Listed here are 20 films that contain arsenic with their band gap, electron affinity and ionisation energy, each obtained from an HSE06@PBE calculation in GPAW. Relaxation of the structures had been done with LDA before this step.

<table>
<tr><th>crystal</th><th>crystal structure</th><th>film</th><th>band gap (eV)</th><th>electron affinity (eV)</th><th>ionisation energy (eV)</th></tr>
<tr><td>GaIn2AsP2(010)</td><td>Imm2</td><td>12.2 Å</td><td>1.687</td><td>3.647</td><td>5.33</td></tr>
<tr><td>Ga3AlAs4(010)</td><td>Cm</td><td>7.9 Å</td><td>2.063</td><td>3.562</td><td>5.62</td></tr>
<tr><td>Ga2InAs3(100)</td><td>Imm2</td><td>6.1 Å</td><td>0.799</td><td>4.494</td><td>5.29</td></tr>
<tr><td>AlIn2As2P(010)</td><td>Cm</td><td>6.2 Å</td><td>1.071</td><td>4.496</td><td>5.57</td></tr>
<tr><td>Al3As2P(100)</td><td>I-4m2</td><td>9.9 Å</td><td>1.458</td><td>4.382</td><td>5.84</td></tr>
<tr><td>AlAs(10-10)</td><td>–</td><td>14 Å, As at the surface</td><td>2.145</td><td>3.579</td><td>5.72</td></tr>
<tr><td>AlIn3As4(010)</td><td>Cm</td><td>6.3 Å</td><td>0.868</td><td>4.478</td><td>5.35</td></tr>
<tr><td>Ga3AsP2(100)</td><td>I-4m2</td><td>5.8 Å</td><td>0.796</td><td>4.776</td><td>5.57</td></tr>
<tr><td>AlGa2In2As5(010)</td><td>Cm</td><td>6.1 Å</td><td>0.848</td><td>4.545</td><td>5.39</td></tr>
<tr><td>GaAl3As4(010)</td><td>Cm</td><td>9.9 Å</td><td>2.104</td><td>3.653</td><td>5.76</td></tr>
<tr><td>B6AsP2N3(10-10)</td><td>P31m</td><td>13.0 Å</td><td>0.679</td><td>3.624</td><td>4.30</td></tr>
<tr><td>NaYAsBr(11-20)</td><td>R3m</td><td>4.1 Å</td><td>2.217</td><td>2.445</td><td>4.66</td></tr>
<tr><td>GaAs(10-10)</td><td>wurtzite</td><td>6.9 Å</td><td>1.762</td><td>3.529</td><td>5.29</td></tr>
<tr><td>GaAlAs2(010)</td><td>Cm</td><td>11.9 Å</td><td>1.969</td><td>3.608</td><td>5.58</td></tr>
<tr><td>Al4SbAs3(10-10)</td><td>–</td><td>14 Å, Sb at the surface</td><td>1.262</td><td>3.487</td><td>4.75</td></tr>
<tr><td>AlGa4As5(010)</td><td>Cm</td><td>4.0 Å</td><td>2.303</td><td>3.383</td><td>5.69</td></tr>
<tr><td>Al3AsP2(100)</td><td>Imm2</td><td>5.8 Å</td><td>0.992</td><td>4.940</td><td>5.93</td></tr>
<tr><td>In3AsP2(100)</td><td>Imm2</td><td>4.2 Å</td><td>2.264</td><td>3.375</td><td>5.64</td></tr>
<tr><td>B5As2P3(110)</td><td>–</td><td>8 Å, As at the surface</td><td>1.203</td><td>4.386</td><td>5.59</td></tr>
<tr><td>Ga3As2P(10-10)</td><td>–</td><td>10 Å, P at the surface</td><td>1.946</td><td>3.604</td><td>5.55</td></tr>
</table>

Looking across the table, band gap tends to fall as electron affinity rises, although the trend is not strict. Against this trend, GaAl3As4(010) has a larger electron affinity than Al4SbAs3(10-10) (3.653 eV and 3.487 eV), but its band gap of 2.104 eV is larger than the 1.262 eV of Al4SbAs3(10-10). In the comparison of AlIn2As2P(010) with B6AsP2N3(10-10), we found a further exception. Here AlIn2As2P(010) has the larger electron affinity (4.496 eV versus 3.624 eV for B6AsP2N3(10-10)), and still its band gap is larger (1.071 eV versus 0.679 eV). Among these crystals, Al3AsP2(100) has the largest electron affinity (4.940 eV) and NaYAsBr(11-20) the smallest (2.445 eV).